Computed formation energy, volume per atom and density for selected crystals that contain gallium

For this exercise, the formation energy, volume per atom and density of 12 crystals that contain gallium were calculated with MS-B86bl, using VASP, and collected in the table below. The mean atomic mass in the table was not a result of the calculations but followed directly from the formula.

| crystal | structure | mean atomic mass (u) | formation energy (eV/atom) | volume per atom (Å³) | density (g/cm³) |
|---|---|---|---|---|---|
| GaCuS2 | I-42d | 49.3 | -0.4841 | 18.943 | 4.326 |
| Ga2Cu2SeS3 | C2 | 55.2 | -0.4592 | 19.689 | 4.657 |
| Ga2Cu2Se3S | C2 | 66.9 | -0.4212 | 21.326 | 5.212 |
| GaCuSe2 | I-42d | 72.8 | -0.4062 | 22.223 | 5.440 |
| GaP | zinc blende | 50.3 | -0.4059 | 20.512 | 4.076 |
| GaP | wurtzite | 50.3 | -0.3979 | 20.703 | 4.038 |
| Ga2InAsP2 | I-4m2 | 65.2 | -0.3024 | 23.322 | 4.641 |
| Ga2InSb2As | I-4m2 | 95.5 | -0.1425 | 29.191 | 5.430 |
| Ga2InBi2As | I-4m2 | 124.5 | -0.0218 | 31.162 | 6.636 |
| GaIn3As4 | Pm-3m | 89.2 | -0.0017 | 22.190 | 6.678 |
| Ga3InAs4 | Pm-3m | 78.0 | 0.0167 | 20.313 | 6.373 |
| GaP | WC type | 50.3 | 0.1774 | 17.361 | 4.816 |

As a rule, though not without exceptions, the crystals with the higher density were also those with the higher mean atomic mass. Comparing GaCuS2 with GaP (wurtzite) gave a counterexample. The density of GaCuS2, 4.326 g/cm³, was higher than that of GaP (wurtzite), 4.038 g/cm³, whereas its mean atomic mass, 49.3 u, was lower than the 50.3 u found for GaP (wurtzite). Despite having the heavier atoms, GaP (wurtzite) was the less dense crystal. Its volume per atom was 20.703 Å³, while that of GaCuS2 was 18.943 Å³. Density is the mean atomic mass divided by the volume per atom, and here the volume ratio exceeded the mass ratio.